For 9 crystals of three elements, the volume per atom and basal-plane lattice thermal conductivity at 300 K were computed with UPET 0.3.1 using PET-OMat-S. The values are collected in the table below. Strictly speaking, the mean atomic mass is not an outcome of the calculations but a consequence of the composition given by the formula.

```json
[
  {"crystal": "AlBN2", "structure": "P-4m2", "volume per atom (Å³)": 8.203, "basal-plane lattice thermal conductivity at 300 K (W/(m K))": 90, "mean atomic mass (u)": 16.5},
  {"crystal": "Al2BN3", "structure": "I-4m2", "volume per atom (Å³)": 8.987, "basal-plane lattice thermal conductivity at 300 K (W/(m K))": 43, "mean atomic mass (u)": 17.8},
  {"crystal": "Al2BP3", "structure": "P3m1", "volume per atom (Å³)": 17.794, "basal-plane lattice thermal conductivity at 300 K (W/(m K))": 28, "mean atomic mass (u)": 26.3},
  {"crystal": "Al6P5N", "structure": "P31m", "volume per atom (Å³)": 18.674, "basal-plane lattice thermal conductivity at 300 K (W/(m K))": 47, "mean atomic mass (u)": 27.6},
  {"crystal": "MgZn2Se3", "structure": "I-4m2", "volume per atom (Å³)": 24.710, "basal-plane lattice thermal conductivity at 300 K (W/(m K))": 13, "mean atomic mass (u)": 65.3},
  {"crystal": "SrMg2Sb2", "structure": "P-3m1", "volume per atom (Å³)": 30.827, "basal-plane lattice thermal conductivity at 300 K (W/(m K))": 5, "mean atomic mass (u)": 76.0},
  {"crystal": "SrHgO2", "structure": "R-3m", "volume per atom (Å³)": 21.132, "basal-plane lattice thermal conductivity at 300 K (W/(m K))": 7, "mean atomic mass (u)": 80.1},
  {"crystal": "MgPb2Se3", "structure": "P-3m1", "volume per atom (Å³)": 26.895, "basal-plane lattice thermal conductivity at 300 K (W/(m K))": 1, "mean atomic mass (u)": 112.6},
  {"crystal": "AlGaBi2", "structure": "R3m", "volume per atom (Å³)": 33.766, "basal-plane lattice thermal conductivity at 300 K (W/(m K))": 11, "mean atomic mass (u)": 128.7}
]
```

Broadly speaking, mean atomic mass and basal-plane lattice thermal conductivity at 300 K move in opposite directions: the crystals whose mean atomic mass is higher mostly show a lower basal-plane lattice thermal conductivity at 300 K. A comparison of AlGaBi2 with SrMg2Sb2 runs the other way. With 128.7 u against 76.0 u, the mean atomic mass of AlGaBi2 is higher, while its basal-plane lattice thermal conductivity at 300 K, 11 W/(m K) against 5 W/(m K), is higher. Splitting the table, one finds a mean basal-plane lattice thermal conductivity at 300 K of 60 W/(m K) among the 3 crystals that contain nitrogen and of 11 W/(m K) among the others.